# Distance to the site's neighbours and density of states near the Fermi level for a set of point defects in crystals that contain germanium

Calculations with PBE in GPAW 26.7.0 provided the distance to the site's neighbours and density of states near the Fermi level of the 15 point defects in crystals that contain germanium in the table.

| crystal | crystal structure | defect | mean distance to neighbours (Å) | DOS within 0.4 eV of the Fermi level (states/eV per atom) |
|---|---|---|---|---|
| Si5Ge2SnC4 | P3m1 | 20% Ga | 2.0968 | 0.113 |
| Si2GeC | R3m | 12.5% Al, +0.5% biaxial strain in the (0001) plane | 2.1402 | 0.151 |
| Si4GeC3 | P-43m | Al-doped, cell of 32 atoms | 2.1482 | 0.189 |
| Si4Ge3C | P-43m | In-doped, cell of 32 atoms | 2.2951 | 0.177 |
| Ge3Sn | P3m1 | 25% Ga | 2.4946 | 0.155 |
| CaBe2Ge2 | P4/nmm | Al-doped, cell of 30 atoms | 2.5251 | 0.145 |
| SnGeSiC | R3m | Sb-doped, cell of 32 atoms | 2.5531 | 0.198 |
| TiFe6Ge6 | P6/mmm | 5.56% Si | 2.5763 | 0.915 |
| MoSiGe | I4mm | Nb-doped, cell of 27 atoms | 2.6996 | 0.233 |
| Pt3SiGe | Cmcm | Sn-doped, cell of 30 atoms | 2.7062 | 0.330 |
| GeSn | zinc blende | 6.25% As | 2.7439 | 0.132 |
| WSiGe | I4mm | Sn-doped, cell of 27 atoms | 2.7583 | 0.216 |
| NbGe2 | P6_222 | 16.7% Ta | 2.8125 | 0.359 |
| Al2GeI2 | – | Sb-doped, sheet, cell of 35 atoms | 2.8562 | 0.234 |
| Zr5Ge3 | P6_3/mcm | 8.33% Ga | 2.9696 | 0.554 |

The distance to the site's neighbours tends to increase with the density of states near the Fermi level: crystals whose density of states near the Fermi level is higher mostly have a larger distance to the site's neighbours. Al-doped Si4GeC3 and GeSn with 6.25% As do not follow this trend. Al-doped Si4GeC3 has the higher density of states near the Fermi level (0.189 states/eV per atom against 0.132 states/eV per atom), but its distance to the site's neighbours is smaller (2.1482 Å against 2.7439 Å). Among the listed crystals, the density of states near the Fermi level is highest for TiFe6Ge6 with 5.56% Si (0.915 states/eV per atom) and lowest for Si5Ge2SnC4 with 20% Ga (0.113 states/eV per atom).